**Films with (110) faces: band gap, ionisation energy and electron affinity**

The table below gives the band gap, ionisation energy and electron affinity of 11 films with (110) faces. I calculated all values with MS2 in GPAW. Before these calculations, I relaxed the crystal structures with PBEsol.

```
crystal        crystal structure                   film  band gap (eV)  ionisation energy (eV)  electron affinity (eV)
Cs2SiF6(110)               Fm-3m                 12.5 Å          7.065                     8.0                     1.0
CsLi2Cl3(110)               Cmcm                 21.9 Å          6.112                     7.2                     1.1
CsCl(110)              rock salt                 14.6 Å          4.871                     5.7                     0.8
GaP(110)             zinc blende                  3.8 Å          2.093                     5.8                     3.7
ZnSe(110)            zinc blende                 17.9 Å          1.986                     5.8                     3.8
GaN(110)             zinc blende                  7.9 Å          1.734                     5.9                     4.2
LiAgCl2(110)              P4/mmm                 13.3 Å          1.595                     4.9                     3.3
Ga2AsP(110)                    –  8 Å, P at the surface          1.294                     5.4                     4.1
PbS(110)               rock salt                 12.5 Å          1.135                     4.6                     3.5
GaAs(110)            zinc blende                 10.0 Å          0.857                     5.1                     4.3
InAs(110)            zinc blende                 12.9 Å          0.805                     5.0                     4.2
```

The electron affinity ranges from 0.8 eV for CsCl(110) to 4.3 eV for GaAs(110). A larger electron affinity usually goes with a smaller band gap in this table. GaN(110) does not fit this tendency: its electron affinity is larger than that of PbS(110) (4.2 eV against 3.5 eV), yet its band gap is larger (1.734 eV against 1.135 eV).